## Band gap, density and volume per atom of crystals that contain copper

We calculated the band gap, density and volume per atom for 9 crystals that contain copper, using LDA+U in VASP, and collected the results in the table that follows.

```json
[
  {"crystal": "AlCuS2", "structure": "R-3m", "band gap (eV)": 1.5, "density (g/cm³)": 3.6, "volume per atom (Å³)": 17.84},
  {"crystal": "Al2GaCu3S6", "structure": "C2/m", "band gap (eV)": 1.1, "density (g/cm³)": 3.9, "volume per atom (Å³)": 18.05},
  {"crystal": "AlGa2Cu3S6", "structure": "C2/m", "band gap (eV)": 0.8, "density (g/cm³)": 4.2, "volume per atom (Å³)": 18.24},
  {"crystal": "GaCuS2", "structure": "R-3m", "band gap (eV)": 0.6, "density (g/cm³)": 4.4, "volume per atom (Å³)": 18.43},
  {"crystal": "Al2CuAsSe2", "structure": "I-4m2", "band gap (eV)": 1.1, "density (g/cm³)": 4.5, "volume per atom (Å³)": 21.37},
  {"crystal": "Al2CuAsTe2", "structure": "I-4m2", "band gap (eV)": 1.1, "density (g/cm³)": 5.0, "volume per atom (Å³)": 24.96},
  {"crystal": "CdCuAgSnSe4", "structure": "I-4", "band gap (eV)": 0.0, "density (g/cm³)": 6.0, "volume per atom (Å³)": 24.79},
  {"crystal": "Cu2WSe2S2", "structure": "Fmm2", "band gap (eV)": 1.2, "density (g/cm³)": 6.0, "volume per atom (Å³)": 20.98},
  {"crystal": "CuAgHgSnSe4", "structure": "I-4", "band gap (eV)": 0.0, "density (g/cm³)": 6.7, "volume per atom (Å³)": 24.94}
]
```

If you run down the column, Al2CuAsTe2 has the largest volume per atom at 24.96 Å³, and AlCuS2 has the smallest at 17.84 Å³. There is a tendency here: where the volume per atom is larger, the density is usually higher too. Compare Al2CuAsTe2 with CdCuAgSnSe4. The volume per atom is larger for Al2CuAsTe2 (24.96 Å³ against 24.79 Å³), but the density of Al2CuAsTe2 is lower (5.0 g/cm³ against 6.0 g/cm³). So the density is the mean atomic mass divided by the volume per atom, and with u and Å³ as units the conversion to g/cm³ is a factor of 1.6605. Of the crystals here, 5 contain sulfur. Their mean volume per atom is 18.71 Å³, against 24.02 Å³ for the others. Calculations like these can't show whether every one of these crystals can be made, and some are known only on paper.